The following table gives band gaps for 7 crystals that contain bismuth. The values were obtained with rSCAN, as implemented in GPAW. The geometries were taken from an earlier relaxation with PBE+D3(BJ). The mean atomic mass is not a calculated result but follows directly from the formula.

```
crystal           mean atomic mass (u)  band gap (eV)
TaBiSe2S2 (Cm)                     102          0.000
BiI3 (R-3)                         147          2.657
BiClO (P4/nmm)                      87          3.011
BiSbI6 (R3)                        137          2.389
PtBi2 (I4/mmm)                     204          0.000
Bi2Se3 (R-3m)                      131          0.359
BiSbTeSe2 (P2/m)                   123          0.484
```

For these crystals, the band gap and the mean atomic mass appear unrelated. A mean band gap of 0.281 eV is found for the 3 crystals that contain selenium, against 2.014 eV for the remaining ones.